The table lists volume per atom and density for 8 crystals of space group P4/nmm, calculated with r2SCAN in VASP 6.6.1.

| crystal | volume per atom (Å³) | density (g/cm³) |
|---|---|---|
| CaMnSbF | 20.13 | 4.9 |
| TiCd | 18.82 | 7.1 |
| ThCu2Pb2 | 22.25 | 11.5 |
| SrMnSbF | 22.17 | 5.3 |
| ZrTeO | 20.67 | 6.3 |
| In2AsP | 21.91 | 6.4 |
| NbSiC | 11.86 | 6.2 |
| BaMnSbF | 24.65 | 5.6 |

No clear relation between volume per atom and density is seen in this table. The density follows from two quantities: mean atomic mass and volume per atom. Dividing the first, in u, by the second, in Å³, and multiplying by 1.6605 yields the density in g/cm³. Of all entries, ThCu2Pb2 has the highest density, 11.5 g/cm³, and CaMnSbF the lowest, 4.9 g/cm³. The 3 crystals that contain fluorine have a mean density of 5.3 g/cm³. The others have a mean of 7.5 g/cm³. Synthesizability is outside the scope of these calculations, and some of the crystals exist only on paper.